# Values of mean nearest-neighbour distance and formation energy in crystals that contain palladium

For 16 crystals that contain palladium, we calculated the mean nearest-neighbour distance and formation energy with PBE, using the unnamed code. The results are collected in the table below. We include the mean atomic mass for reference. It is obtained from the formula, not computed.

```
crystal       structure  mean nearest-neighbour distance (Å)  formation energy (eV/atom)  mean atomic mass (u)
Fe2Pd             P-3m1                                 2.62                        0.09                 72.70
Fe3CoCuPd          Amm2                                 2.53                        0.04                 66.07
Cu2Au4Pd3Sn3       P3m1                                 2.62                        0.03                132.53
CuPdGe4            R-3m                                 2.57                       −0.05                 76.75
CuAgPd2            C2/m                                 2.71                       −0.05                 96.06
FePd3            P4/mmm                                 2.75                       −0.09                 93.78
Pd2TeS3            P2_1                                 2.45                       −0.14                 72.77
MnCoPd3Pt3        P-4m2                                 2.74                       −0.15                127.30
Mn2NiPd          P4/mmm                                 2.59                       −0.15                 68.75
PdBi2              C2/m                                 2.89                       −0.24                174.79
Nb2Pd3Te8          Pbam                                 2.67                       −0.42                117.37
Lu2Ga8Pd         P4/mmm                                 2.78                       −0.47                 92.19
NiPdSi2          P2_1/m                                 2.35                       −0.50                 55.32
Nb2Pd3Se8          Pbam                                 2.49                       −0.64                 87.45
SrPd2Ge2         I4/mmm                                 2.72                       −0.71                 89.14
Li2PdS2            Immm                                 2.38                       −0.90                 36.88
```

We find no clear relation between the formation energy and the mean atomic mass in this table. Splitting the table, we find a mean formation energy of −0.01 eV/atom for the 4 crystals that contain copper and of −0.36 eV/atom for all others.